## Computed maximum zone-centre phonon frequency without LO shift and lattice parameter a for a set of crystals of space group P-4m2 that contain iridium

This table reports calculated maximum zone-centre phonon frequency without LO shift and lattice parameter a for 12 crystals of space group P-4m2 that contain iridium. All values come from MACE-MPA-0 calculations performed in MACE 0.3.16.

\begin{tabular}{lrr}
\hline
crystal & max. phonon at Γ, no LO shift (cm⁻¹) & a (Å) \\
\hline
TiCo3Ir3Mo & 252.2 & 3.7738 \\
Al2Co2CuIr & 375.7 & 4.1787 \\
TiNb3Ir8 & 266.8 & 5.1588 \\
Nb2Co3Ir3 & 219.2 & 3.8096 \\
Al2Ni2CuIr & 366.2 & 4.2081 \\
Mn2Au3Ir3 & 209.4 & 3.9678 \\
Al2CuAg2Ir & 290.0 & 4.4582 \\
TaIr2Mo5 & 211.7 & 4.9727 \\
NbIr2Mo5 & 213.4 & 4.9762 \\
LiMg2In2Ir3 & 353.1 & 4.5521 \\
Al2CuPt2Ir & 303.2 & 4.4331 \\
TiIr2Mo5 & 225.9 & 4.9579 \\
\hline
\end{tabular}

Of all entries, TiNb3Ir8 has the largest lattice parameter a and TiCo3Ir3Mo the smallest lattice parameter a, at 5.1588 Å and 3.7738 Å respectively. The data do not indicate a systematic dependence of the lattice parameter a on the maximum zone-centre phonon frequency without LO shift.